# Distance to the site's neighbours, change in volume per atom and density of states near the Fermi level: results for point defects in crystals that contain tin

For 8 point defects in crystals that contain tin, distance to the site's neighbours, change in volume per atom and density of states near the Fermi level were calculated with PBEsol using GPAW. The results are listed below.

\begin{tabular}{lrrrrr}
\hline
crystal & crystal structure & defect & mean distance to neighbours (Å) & change in volume (\%) & DOS within 0.4 eV of the Fermi level (states/eV per atom) \\
\hline
Si2Ge3Sn & P3m1 & 8.33\% Sb & 2.686 & 2.083 & 0.161 \\
GeSn & R-3m & 12.5\% P & 2.599 & 0.110 & 0.171 \\
Cu3Sn & Pmmn & 25\% Bi & 2.816 & 3.010 & 0.253 \\
CuAuSn8 & C222 & 12.5\% Sb & 2.948 & 0.226 & 0.432 \\
Si2GeSn & P3m1 & Bi-doped, cell of 36 atoms & 2.677 & 0.850 & 0.151 \\
NiCu3Ag2Sn2 & Amm2 & 25\% Bi & 2.890 & 2.661 & 0.376 \\
SiGe3Sn2 & P3m1 & 25\% In & 2.634 & -0.438 & 0.178 \\
RuSn2 & I4/mcm & 25\% As & 3.152 & -4.609 & 0.538 \\
\hline
\end{tabular}

The table shows a tendency for distance to the site's neighbours to be larger where density of states near the Fermi level is higher. An exception: GeSn with 12.5% P has a density of states near the Fermi level of 0.171 states/eV per atom against 0.151 states/eV per atom for Bi-doped Si2GeSn, so the higher value, but a distance to the site's neighbours of 2.599 Å against 2.677 Å, which is smaller. The largest distance to the site's neighbours in the table belongs to RuSn2 with 25% As at 3.152 Å, the smallest to GeSn with 12.5% P at 2.599 Å.